For 14 crystals that contain cobalt, the formation energy, mean nearest-neighbour distance and density were calculated with r2SCAN using the unnamed code, and the results are collected below. The column for the mean atomic mass is taken from the formula rather than from the calculations.

| crystal | structure | mean atomic mass (u) | formation energy (eV/atom) | mean nearest-neighbour distance (Å) | density (g/cm³) |
|---|---|---|---|---|---|
| SrCoF6 | R-3m | 32.57 | -2.77 | 1.9456 | 4.3 |
| MgCd3Co2O6 | P31m | 47.95 | -1.37 | 2.0140 | 5.7 |
| Co3PdSi2Ge2 | Pm | 60.58 | -0.28 | 2.3078 | 7.8 |
| Co4Si3Ge | P2_1 | 49.08 | -0.36 | 2.3091 | 7.5 |
| Al3Co4Si | R3 | 43.10 | -0.40 | 2.3133 | 6.3 |
| Co3Mo3Si2GeSn | Pm | 71.22 | -0.01 | 2.3381 | 8.1 |
| Hf2Co4SiGe3 | Amm2 | 83.87 | -0.43 | 2.3684 | 10.0 |
| Ti4CoNi2IrSi4 | Pm | 56.03 | -0.88 | 2.4001 | 7.0 |
| Ti3Al5Co4 | Pm | 42.85 | -0.31 | 2.5262 | 5.3 |
| Al5Co | P2/m | 32.31 | -0.10 | 2.5951 | 3.8 |
| CoCuW2 | P4/mmm | 122.54 | 0.52 | 2.6098 | 15.2 |
| Nb6CoRh | P-4m2 | 89.91 | -0.17 | 2.6177 | 9.0 |
| TaNb5Co4Cu2 | I4/mmm | 84.03 | 0.06 | 2.6629 | 9.8 |
| CoAg3 | Cu3Au type | 95.64 | 0.26 | 2.8380 | 9.8 |

Crystals with a higher density mostly have a higher mean atomic mass as well. It does not hold for Hf2Co4SiGe3 and Nb6CoRh. Here the crystal with the higher density, Hf2Co4SiGe3 (10.0 g/cm³ against 9.0 g/cm³), is also the one whose mean atomic mass is lower (83.87 u against 89.91 u). The atoms in Nb6CoRh are spread over more space than those in Hf2Co4SiGe3, with 16.621 Å³ per atom against 13.887 Å³. That is why Nb6CoRh ends up less dense despite its heavier atoms, since density is mean atomic mass over volume per atom. Looking at the density, Al5Co is at the low end of the table with 3.8 g/cm³ and CoCuW2 at the high end with 15.2 g/cm³.

These results do not settle whether each crystal can be made in practice, and some of the crystals are purely hypothetical.